This table covers density of states near the Fermi level, formation energy and mean nearest-neighbour distance for 12 crystals of space group P4/mmm. The numbers come from calculations. They were run in SIESTA with PBEsol.

```
crystal	DOS within 0.2 eV of the Fermi level (states/eV per atom)	formation energy (eV/atom)	mean nearest-neighbour distance (Å)
CaCuO2	0.18	-1.92	2.0606
KRu2BiO6	0.59	-1.26	2.0937
Ti2Pb2O5	0.34	-2.22	2.1298
LaHfN2	0.26	-1.58	2.4454
YMg2SbC	0.12	-0.45	2.4518
Mn5Co4Pd	0.75	0.01	2.4677
Al3Co2Ag	0.53	-0.42	2.5101
Al3Ni2Ag	0.32	-0.46	2.5332
Ti2CuRu	0.95	-0.40	2.6341
BaNa2BrN	0.31	-0.89	2.6521
InCuPd2	0.22	-0.38	2.7430
MgHg3Te3Se	0.43	-0.34	2.9518
```

The top value of the formation energy belongs to Mn5Co4Pd: 0.01 eV/atom. The bottom value belongs to Ti2Pb2O5: -2.22 eV/atom. The formation energy and the mean nearest-neighbour distance tend to rise together. A higher formation energy usually comes with a larger mean nearest-neighbour distance. Some crystals may not follow. Mn5Co4Pd and BaNa2BrN break this trend. Mn5Co4Pd has the higher formation energy of the two, 0.01 eV/atom against -0.89 eV/atom. Yet its mean nearest-neighbour distance is smaller: 2.4677 Å against 2.6521 Å.